# Table of electron affinity, ionisation energy, mean nearest-neighbour distance and band gap for films with (110) faces that contain sulfur

The table lists the electron affinity, ionisation energy, mean nearest-neighbour distance and band gap of 9 films with (110) faces that contain sulfur, all calculated with PBE in GPAW.

```
crystal      crystal structure    film  electron affinity (eV)  ionisation energy (eV)  mean nearest-neighbour distance (Å)  band gap (eV)
Pb2SeS(110)             P4/mmm   9.2 Å                   3.699                    4.42                                 2.94            0.7
CuBS2(110)               I-42d   5.3 Å                   4.389                    5.56                                 1.96            1.2
PbS(110)             rock salt   4.2 Å                   3.066                    4.83                                 2.73            1.8
AlCuS2(110)              I-42d   7.5 Å                   3.735                    5.53                                 2.24            1.8
LiPS3(110)                C2/m  22.5 Å                   4.503                    6.43                                 2.14            1.9
SrS(110)             rock salt  12.7 Å                   1.941                    4.15                                 2.94            2.2
Na2S(110)         antifluorite  13.9 Å                   2.332                    4.57                                 2.79            2.2
SiS2(110)                I-42d  11.4 Å                   4.314                    6.77                                 2.11            2.5
Li2S(110)         antifluorite   8.1 Å                   1.798                    5.37                                 2.41            3.6
```

The ionisation energy ranges from 4.15 eV for SrS(110) to 6.77 eV for SiS2(110). Sorting the table by mean nearest-neighbour distance shows the ionisation energy decreasing for the most part. A departure from this is found for LiPS3(110) and CuBS2(110). Although the mean nearest-neighbour distance of LiPS3(110) is larger (2.14 Å versus 1.96 Å), its ionisation energy is higher (6.43 eV versus 5.56 eV).